This table contains 10 films with (10-10) faces together with their density of states near the Fermi level and maximum atomic spin moment. None of the values were taken from elsewhere, since I calculated all of them with PBE in GPAW 26.7.0.

| crystal | crystal structure | film | DOS within 0.2 eV of the Fermi level (states/eV per atom) | max. spin moment of an atom (μB) |
|---|---|---|---|---|
| CrGeTe2(10-10) | P-3m1 | 10.8 Å | 0.349 | 3.4 |
| MnBi(10-10) | NiAs type | 3.7 Å | 0.488 | 3.5 |
| Nb2MoN3(10-10) | – | 8 Å, Mo at the surface | 0.503 | 0.8 |
| TiCrS2(10-10) | P-3m1 | 11.7 Å | 0.632 | 3.1 |
| FeSe(10-10) | NiAs type | 13.3 Å | 1.082 | 2.6 |
| FeNi(10-10) | R-3m | 4.4 Å | 1.167 | 2.9 |
| Ti9Nb2(10-10) | – | 14 Å, Nb at the surface | 1.244 | 0.1 |
| FeTe(10-10) | NiAs type | 7.1 Å | 1.287 | 2.2 |
| NiPt(10-10) | R-3m | 3.9 Å | 1.766 | 1.0 |
| Ni(10-10) | hcp | 12.9 Å | 1.977 | 0.8 |

The maximum atomic spin moment ranges from 0.1 μB for Ti9Nb2(10-10) to 3.5 μB for MnBi(10-10). Crystals with a larger maximum atomic spin moment mostly have a lower density of states near the Fermi level, though this is a tendency and not a strict rule.

An example that breaks the pattern is FeNi(10-10) compared with Nb2MoN3(10-10). Its maximum atomic spin moment (2.9 μB) is larger than that of Nb2MoN3(10-10) (0.8 μB), and still its density of states near the Fermi level (1.167 states/eV per atom) is higher than the 0.503 states/eV per atom of Nb2MoN3(10-10). The comparison of NiPt(10-10) with Ti9Nb2(10-10) breaks the tendency too: NiPt(10-10) has a larger maximum atomic spin moment, 1.0 μB rather than 0.1 μB, but a density of states near the Fermi level that is higher, 1.766 states/eV per atom rather than 1.244 states/eV per atom.